**Mean nearest-neighbour distance and minimum direct gap of crystals of space group P3m1**

What follows is a table of 10 crystals of space group P3m1. The mean nearest-neighbour distance and minimum direct gap given for each were calculated in the unnamed code with r2SCAN.

```
crystal,mean nearest-neighbour distance (Å),minimum direct gap (eV)
GaAgSe2,2.5782,0.7
MgHgTeSe,2.6910,0.7
ZnCd5Te4Se2,2.7130,0.8
Zn4TeSe2S,2.4362,0.9
Si3Ge,2.3706,1.0
Ca2CdHgS4,2.5971,1.2
GaB2P3,2.0242,1.5
Si5Ge,2.3619,1.8
MgSiN2,1.7782,2.2
YAl2Ga3N6,1.9466,2.6
```

Of all the crystals in the table, ZnCd5Te4Se2 has the largest mean nearest-neighbour distance, 2.7130 Å, and MgSiN2 the smallest, 1.7782 Å. A larger mean nearest-neighbour distance mostly goes together with a smaller minimum direct gap in this table, although some crystals depart from this. The tendency does not hold for Ca2CdHgS4 and Zn4TeSe2S. Here the crystal with the larger mean nearest-neighbour distance, Ca2CdHgS4 (2.5971 Å against 2.4362 Å), has the larger minimum direct gap: 1.2 eV against 0.9 eV. Si3Ge and Si5Ge have nearly the same mean nearest-neighbour distance, 2.3706 Å and 2.3619 Å, but clearly different minimum direct gap: 1.0 eV for Si3Ge and 1.8 eV for Si5Ge.